# Table: Poisson's ratio, estimated Vickers hardness and mean nearest-neighbour distance for crystals that contain gallium

Here I collect 10 crystals that contain gallium together with their Poisson's ratio, estimated Vickers hardness and mean nearest-neighbour distance. All values come from my own PBE calculations in the unnamed plane-wave code.

| crystal | structure | Poisson's ratio | estimated Vickers hardness (GPa) | mean nearest-neighbour distance (Å) |
|---|---|---|---|---|
| GaInN2 | Cm | 0.2831 | 10.9 | 2.0232 |
| GaIn2N3 | Cm | 0.2912 | 9.8 | 2.0560 |
| GaP | wurtzite | 0.2294 | 7.6 | 2.3814 |
| Al2Ga2AsP3 | Fmm2 | 0.2444 | 7.0 | 2.3946 |
| Ga3AsP2 | P3m1 | 0.2268 | 7.2 | 2.3989 |
| Ga6Sb2AsP3 | C2 | 0.2313 | 6.0 | 2.4642 |
| Al2Ga2SbAs2P | P2 | 0.2435 | 5.8 | 2.4714 |
| Ga2SbAs | Pmc2_1 | 0.2391 | 4.9 | 2.5424 |
| GaInAs2 | P-4m2 | 0.2583 | 4.7 | 2.5524 |
| Al2GaInSb4 | P-4m2 | 0.2563 | 4.0 | 2.7205 |

Of the crystals in the table, Al2GaInSb4 has the largest mean nearest-neighbour distance (2.7205 Å) and GaInN2 the smallest (2.0232 Å). On the whole, crystals with a larger mean nearest-neighbour distance have a lower estimated Vickers hardness, though the rule is not strict. Not every pair fits. For Ga3AsP2 and Al2Ga2AsP3 the mean nearest-neighbour distance is 2.3989 Å and 2.3946 Å, the estimated Vickers hardness 7.2 GPa and 7.0 GPa, so Ga3AsP2 has the higher estimated Vickers hardness in spite of its larger mean nearest-neighbour distance.